**Computed change in volume per atom, substitution energy and distance to the site's neighbours for point defects in crystals that contain silicon**

Calculations with MACE-MPA-0 in MACE provided the change in volume per atom, substitution energy and distance to the site's neighbours of 9 point defects in crystals that contain silicon, which are listed in the table below.

| crystal | crystal structure | defect | change in volume (%) | substitution energy (eV) | mean distance to neighbours (Å) |
|---|---|---|---|---|---|
| Si3Ge3N8 | R3 | S-doped, cell of 28 atoms | 5.1 | 1.84 | 2.179 |
| MoSi3C4 | P3m1 | N-doped, cell of 32 atoms | -1.0 | -1.45 | 1.933 |
| Pd2SiGe | Pmc2_1 | Ni-doped, cell of 32 atoms | -0.2 | 0.95 | 2.649 |
| Si3Sn | R3m | As-doped, +3% biaxial strain in the (0001) plane, cell of 28 atoms | 0.0 | -0.11 | 2.635 |
| Ni2Pd2SiGe3 | Pm | Al-doped, cell of 32 atoms | 0.5 | -0.37 | 2.598 |
| ZrHfSi2O8 | I-4m2 | Sb-doped, cell of 36 atoms | 3.7 | 6.38 | 1.871 |
| SiGe | R-3m | Mg-doped, cell of 28 atoms | 1.7 | 0.97 | 2.555 |
| SiO2 | P3_221 | Sb-doped, cell of 27 atoms | 6.3 | 5.85 | 2.015 |
| SiC | P6_3mc | Mn-doped, cell of 32 atoms | -0.1 | 2.40 | 1.914 |

For most pairs of crystals, the one with the larger change in volume per atom also has the higher substitution energy. The trend does not hold for Al-doped Ni2Pd2SiGe3 and Ni-doped Pd2SiGe. Although the change in volume per atom of Al-doped Ni2Pd2SiGe3 is larger, at 0.5 % compared with -0.2 %, its substitution energy is lower: -0.37 eV against 0.95 eV. The largest change in volume per atom in the table belongs to Sb-doped SiO2 (6.3 %), the smallest to N-doped MoSi3C4 (-1.0 %). Each defect is neutral. Its energy is taken for atoms exchanged with the pure elements.